**Calculated band gaps of crystals that contain cadmium**

For 11 crystals that contain cadmium, the band gaps were calculated with HISS using the unnamed code, and the results are gathered in the following table. The calculations start from crystal structures that had already been relaxed with r2SCAN. The mean atomic mass listed in the table is not a result of the calculations but follows directly from the chemical formula.

| crystal | structure | band gap (eV) | mean atomic mass (u) |
|---|---|---|---|
| Ga4CdBi4S | R3m | 0.00 | 126 |
| Cd4Te3Se | P-4m2 | 1.74 | 114 |
| CdSe | wurtzite | 1.93 | 96 |
| GaCd2AgSe4 | I-42m | 1.81 | 90 |
| ZnCdSe2 | P3m1 | 2.07 | 84 |
| GaCd2AgSe3S | Cm | 2.00 | 84 |
| ZnCd3S4 | P-43m | 2.80 | 66 |
| CdGeP2 | I-42d | 2.09 | 62 |
| GaIn3Cd2O8 | R-3m | 3.52 | 55 |
| ZnCdO2 | P3m1 | 1.61 | 52 |
| CdCN2 | R-3m | 4.26 | 38 |

The mean atomic mass and the band gap tend to run in opposite directions here: a higher mean atomic mass usually goes together with a smaller band gap. The comparison between ZnCdSe2 and ZnCdO2 does not fit this picture. The mean atomic mass of ZnCdSe2 is 84 u, higher than the 52 u of ZnCdO2, but the band gap of ZnCdSe2 is larger, at 2.07 eV compared with 1.61 eV. Within this set, CdCN2 has the largest band gap, at 4.26 eV, whereas Ga4CdBi4S has the smallest band gap, at 0.00 eV. Calculations of this kind cannot show whether all of these crystals can actually be made, and some of them exist only on paper.